## Densities of states near the Fermi level for a set of crystals of two elements

For 11 crystals of two elements, we calculated the densities of states near the Fermi level using PBE+D4 as implemented in VASP, and the results are collected here. The crystal structures were relaxed beforehand with PBEsol. The mean atomic mass is not a calculated result but follows directly from the formula.

| crystal | structure | mean atomic mass (u) | DOS within 0.2 eV of the Fermi level (states/eV per atom) |
|---|---|---|---|
| GaBi | zinc blende | 139 | 0.10 |
| AlCu | P2_1/m | 45 | 0.21 |
| Si3C | R3m | 24 | 0.22 |
| Li3Ag | Fm-3m | 32 | 0.38 |
| LaO | rock salt | 77 | 0.49 |
| LaTe | rock salt | 133 | 0.68 |
| Au2Br3 | R-3c | 127 | 0.83 |
| Na2Br3 | R-3c | 57 | 0.83 |
| Cu2Br3 | R-3c | 73 | 0.88 |
| K2Br3 | R-3c | 64 | 1.01 |
| Li2Br3 | R-3c | 51 | 1.03 |

The density of states near the Fermi level is highest for Li2Br3 (1.03 states/eV per atom) and lowest for GaBi (0.10 states/eV per atom). Across these crystals, the density of states near the Fermi level gives little guide to the mean atomic mass.